Calculated values of band gap, ionisation energy and surface energy are given for 9 films with (0001) faces. The calculations used PBE in Quantum ESPRESSO.

```
crystal	crystal structure	film	band gap (eV)	ionisation energy (eV)	surface energy (J/m²)
K2O(0001)	P-3	9.1 Å	0.27	1.684	0.00
Rh2S3(0001)	R-3c	10.6 Å	0.37	5.206	0.98
Te(0001)	P3_121	5.9 Å	0.47	5.566	0.17
SnO2(0001)	P3_221	10.6 Å	1.72	7.462	0.47
LaI3(0001)	P6_3/m	9.2 Å	2.15	5.897	0.21
AlN(0001)	P6_3/mmc	10.4 Å	3.25	5.335	0.76
LaCl3(0001)	P6_3/m	6.6 Å	3.35	6.940	0.34
GeO2(0001)	P3_121	9.6 Å	3.47	8.252	0.48
SiO2(0001)	P3_221	11.0 Å	3.68	8.368	2.24
```

On the whole, the band gap rises with the ionisation energy. For SnO2(0001) and AlN(0001) the order is different: SnO2(0001) has the higher ionisation energy (7.462 eV versus 5.335 eV), while its band gap (1.72 eV) is smaller than that of AlN(0001) (3.25 eV). Values of ionisation energy range from 1.684 eV for K2O(0001) to 8.368 eV for SiO2(0001).